**Computed Young's modulus, elastic constant C12 and elastic constant C44 for a set of crystals of space group P-3m1**

The table lists the Young's modulus, elastic constant C12 and elastic constant C44 of 14 crystals of space group P-3m1, all calculated with PBEsol in the unnamed plane-wave code.

| crystal | Young's modulus (GPa) | C12 (GPa) | C44 (GPa) |
|---|---|---|---|
| MgCdTe2 | 38.6 | 42.50 | 10.32 |
| SiSn5 | 58.9 | 33.33 | 21.64 |
| In2O3 | 79.6 | 165.48 | 61.74 |
| TiSiO4 | 81.4 | 86.39 | 20.71 |
| Ca2PbF6 | 83.5 | 60.32 | 40.36 |
| Ni5CuSn6 | 132.4 | 101.42 | 80.87 |
| ScGaCu2O4 | 139.4 | 80.87 | 24.41 |
| Sr5Ta2Nb2O15 | 139.7 | 89.59 | 31.30 |
| LaCe2O3 | 211.8 | 92.33 | 108.92 |
| Sr3Zr2RuO9 | 225.3 | 109.60 | 111.03 |
| Ce2YO3 | 234.3 | 84.43 | 124.19 |
| NbAl2Ru3 | 297.9 | 154.78 | 110.55 |
| HfTi2N3 | 459.3 | 140.89 | 217.26 |
| Ta2VC3 | 537.8 | 166.34 | 252.98 |

Crystals with a higher elastic constant C12 mostly have a higher elastic constant C44 as well. Compare In2O3 with Ce2YO3: a higher elastic constant C12 for In2O3 (165.48 GPa against 84.43 GPa) comes with a lower elastic constant C44 (61.74 GPa against 124.19 GPa).